## Calculated bulk modulus, shear modulus, maximum zone-centre phonon frequency without LO shift and mean nearest-neighbour distance for crystals of three elements

Here we collect 12 crystals of three elements and list their bulk modulus, shear modulus, maximum zone-centre phonon frequency without LO shift and mean nearest-neighbour distance. All values were calculated with PET-MAD-S 1.6, using UPET.

| crystal | structure | bulk modulus (GPa) | shear modulus (GPa) | max. phonon at Γ, no LO shift (cm⁻¹) | mean nearest-neighbour distance (Å) |
|---|---|---|---|---|---|
| Zn5Te3Se2 | R3m | 51.46 | 27 | 225.7 | 2.54 |
| TiTaMo2 | P2/m | 160.32 | 54 | 248.8 | 2.73 |
| ScIn3N4 | Pm-3m | 183.23 | 113 | 502.4 | 2.31 |
| InAg2Au | P4/mmm | 78.64 | 18 | 143.2 | 2.92 |
| GeSn5N8 | R-3m | 187.80 | 107 | 774.4 | 2.08 |
| InPt6P | P4/mmm | 191.75 | 36 | 184.1 | 2.74 |
| ScAuSe2 | P3m1 | 29.38 | 11 | 293.2 | 2.58 |
| Zr3WSi4 | Pm | 158.13 | 89 | 429.5 | 2.54 |
| Ag2PdSn | Pmn2_1 | 102.01 | 28 | 165.2 | 2.85 |
| ScGaSb2 | R-3m | 63.40 | 25 | 205.2 | 2.90 |
| Cd2AsI | R-3m | 43.92 | 15 | 137.6 | 2.89 |
| AlB4Sb5 | R3m | 85.06 | 57 | 589.3 | 2.31 |

- In most cases, going to a crystal with a higher bulk modulus also brings a higher shear modulus.
- InPt6P and Zr3WSi4 run against this: InPt6P has the higher bulk modulus (191.75 GPa against 158.13 GPa), yet its shear modulus is lower (36 GPa against 89 GPa).
- The shear modulus runs from 11 GPa for ScAuSe2 up to 113 GPa for ScIn3N4.